The maximum gap near the Fermi level and distance to the site's neighbours shown below were not measured but calculated, with rev-vdW-DF2 in VASP 6.6.1, for 6 point defects in crystals that contain carbon.

| crystal | crystal structure | defect | max. gap near the Fermi level (eV) | mean distance to neighbours (Å) |
|---|---|---|---|---|
| PbC2O4 | P-1 | N-doped, cell of 28 atoms | 1.1 | 1.3079 |
| GeSiC2 | Amm2 | Ga-doped, cell of 32 atoms | 1.2 | 1.9054 |
| CdCN2 | R-3m | 25% Ga | 0.6 | 2.2688 |
| SiC | P6_3mc | 25% B | 0.6 | 1.9168 |
| C | R-3m | 3.12% B | 0.3 | 1.4913 |
| H6C6Br3N | P2_1/m | I-doped, cell of 32 atoms | 3.4 | 2.1170 |

Of all the crystals listed, I-doped H6C6Br3N has the largest maximum gap near the Fermi level (3.4 eV) and C with 3.12% B the smallest (0.3 eV). If we compare the maximum gap near the Fermi level with the distance to the site's neighbours, no clear pattern appears in these data.